Densities of states near the Fermi level in a set of crystals of four elements

For this report, the densities of states near the Fermi level of 12 crystals of four elements were calculated with r2SCAN using VASP, and the results are collected in the following table. The crystal structures used here had already been relaxed with PBE before these calculations were carried out. Unlike the other columns, the mean atomic mass was not calculated but taken from the formula of each crystal.

| crystal | structure | DOS within 0.2 eV of the Fermi level (states/eV per atom) | mean atomic mass (u) |
|---|---|---|---|
| SmTiSO2 | P4/mmm | 1.06 | 52.5 |
| Sr2HfRuO6 | I4/m | 0.28 | 55.1 |
| LaNdCuO4 | I4mm | 0.75 | 58.7 |
| HfTiNbN3 | P3m1 | 0.37 | 60.2 |
| AlInSbN | R3m | 0.21 | 69.4 |
| NbAlW3N5 | P3m1 | 0.39 | 74.1 |
| GaIn2As2N | Imm2 | 0.08 | 77.2 |
| GaInSbN | P3m1 | 0.26 | 80.1 |
| TaPb2SbO6 | P4/mmm | 0.18 | 81.3 |
| TaGaGeC | P3m1 | 0.40 | 83.8 |
| TaCoIrRu | Pmmm | 0.76 | 133.3 |
| Hg3PbTe2Se2 | R3m | 0.34 | 152.8 |

At 1.06 states/eV per atom, the density of states near the Fermi level of SmTiSO2 is the highest in the table, whereas GaIn2As2N has the lowest density of states near the Fermi level, with 0.08 states/eV per atom. In this table, the mean atomic mass and the density of states near the Fermi level do not seem to be related in any clear way. The mean density of states near the Fermi level of the other crystals is 0.50 states/eV per atom, while the 3 that contain indium reach a mean of 0.18 states/eV per atom.